The table below listed the linear thermal expansion coefficient at 300 K and shear modulus of 7 crystals of two elements, all calculated with PBEsol in Quantum ESPRESSO.

| crystal | structure | linear thermal expansion at 300 K (×10⁻⁶/K) | shear modulus (GPa) |
|---|---|---|---|
| SrSi | Cmcm | 13.3 | 33.1 |
| RuO2 | rutile | 3.1 | 97.3 |
| Al2Cu | Immm | 18.9 | 32.2 |
| Rb2S | antifluorite | 28.0 | 8.1 |
| Ca2N | R-3m | 10.5 | 15.9 |
| SiSn2 | I4_1/amd | 16.5 | 36.2 |
| ZrIr3 | Cu3Au type | 6.6 | 166.5 |

When the crystals were compared by shear modulus and by linear thermal expansion coefficient at 300 K, a higher shear modulus was mostly matched by a smaller linear thermal expansion coefficient at 300 K. This did not hold for SiSn2 and Ca2N. Although the shear modulus was higher for SiSn2 (36.2 GPa) than for Ca2N (15.9 GPa), the linear thermal expansion coefficient at 300 K of SiSn2 (16.5 ×10⁻⁶/K) was larger than that of Ca2N (10.5 ×10⁻⁶/K). Of all entries, ZrIr3 had the highest shear modulus (166.5 GPa) and Rb2S the lowest shear modulus (8.1 GPa).